Elastic constant C13, volume per atom and bulk modulus of crystals that contain rubidium

Below are 12 crystals that contain rubidium. Their elastic constant C13, volume per atom and bulk modulus come from calculations with PBEsol in VASP 6.6.1.

```
crystal               C13 (GPa)  volume per atom (Å³)  bulk modulus (GPa)
Rb3Sb (P6_3/mmc)              4                 47.65                  11
RbBa2PCl2 (P-6m2)            13                 34.73                  25
Rb2K2Br2O (I4/mmm)            7                 32.55                  16
RbZnBi (P4/nmm)              12                 32.16                  19
RbCl (CsCl type)             15                 29.38                  20
Rb2AlInSe4 (I-42m)            9                 28.55                  23
RbAg3IBrCl2 (P4/mmm)         13                 26.89                  32
RbLuS2 (R-3m)                27                 25.32                  49
Rb3As5O9 (P31m)               6                 20.67                  15
RbO2 (I4/mmm)                 5                 18.82                  26
RbYF4 (R-3m)                 31                 16.69                  55
Rb2Sn2O5 (P4/mmm)            37                 16.22                  83
```

The bulk modulus is highest for Rb2Sn2O5, at 83 GPa. It is lowest for Rb3Sb, at 11 GPa. In most cases, a higher bulk modulus goes with a higher elastic constant C13. There may be exceptions. The trend does not hold for RbO2 and RbZnBi. RbO2 has a bulk modulus of 26 GPa and RbZnBi one of 19 GPa. Still, the elastic constant C13 of RbO2 is lower: 5 GPa against 12 GPa.